## Crystals of space group P6_3/mmc that contain oxygen: band gap, lattice parameter a and density

Below, 10 crystals of space group P6_3/mmc that contain oxygen with their band gap, lattice parameter a and density, each value calculated at the SCAN level in VASP.

```
crystal,band gap (eV),a (Å),density (g/cm³)
YAuO2,2.9,3.562,8.1
InHgO2,0.0,3.286,9.1
MgO,4.1,3.470,3.1
CsO,2.3,4.852,4.9
KO,2.8,4.304,2.6
LiO,2.7,3.098,2.4
NaLiO,4.0,3.286,2.5
RbO,2.7,4.574,4.1
InCuO2,0.6,3.305,6.4
NaInO2,1.3,3.306,4.6
```

Lattice parameter a and density show no clear relation in this table. Lattice parameter a ranges from 3.098 Å for LiO to 4.852 Å for CsO.